The table below holds the maximum atomic spin moment and density of states near the Fermi level of 12 point defects in crystals that contain cobalt, obtained from PBEsol calculations performed in VASP.

```
crystal   crystal structure                                                                  defect  max. spin moment of an atom (μB)  DOS within 0.4 eV of the Fermi level (states/eV per atom)
CoCuAg                 P3m1                                              Mn-doped, cell of 27 atoms                             3.579                                                      0.785
Mn2CoNi9             P4/mmm                                              Mo-doped, cell of 48 atoms                             3.276                                                      1.149
FeCoNi                 I4mm                                              Pt-doped, cell of 27 atoms                             2.571                                                      1.099
Co3S4                 Fd-3m                                      Co-on-S antisite, cell of 28 atoms                             1.804                                                      0.725
Co                    Fd-3m                                              Ni-doped, cell of 24 atoms                             1.775                                                      1.259
Co3Pd                 P-6m2                                                                11.1% Pt                             1.737                                                      0.988
Al2CoRu                R-3m                                              Fe-doped, cell of 32 atoms                             1.645                                                      0.624
LiCo2              P6_3/mmc                                                                12.5% Ni                             1.613                                                      1.024
CoRu2Sn             Heusler                                     Ru-on-Sn antisite, cell of 32 atoms                             1.562                                                      1.403
Co2Mo           cubic Laves                                              Cu-doped, cell of 24 atoms                             0.349                                                      1.559
Co3Mo              P6_3/mmc                                                                 16.7% W                             0.323                                                      0.898
HfCoSi                 Imm2  Hf vacancy, −0.75% biaxial strain in the (110) plane, cell of 23 atoms                             0.001                                                      0.710
```

With 1.559 states/eV per atom, Cu-doped Co2Mo shows the highest density of states near the Fermi level. Fe-doped Al2CoRu shows the lowest, with 0.624 states/eV per atom. The data give no clear link between the maximum atomic spin moment and the density of states near the Fermi level.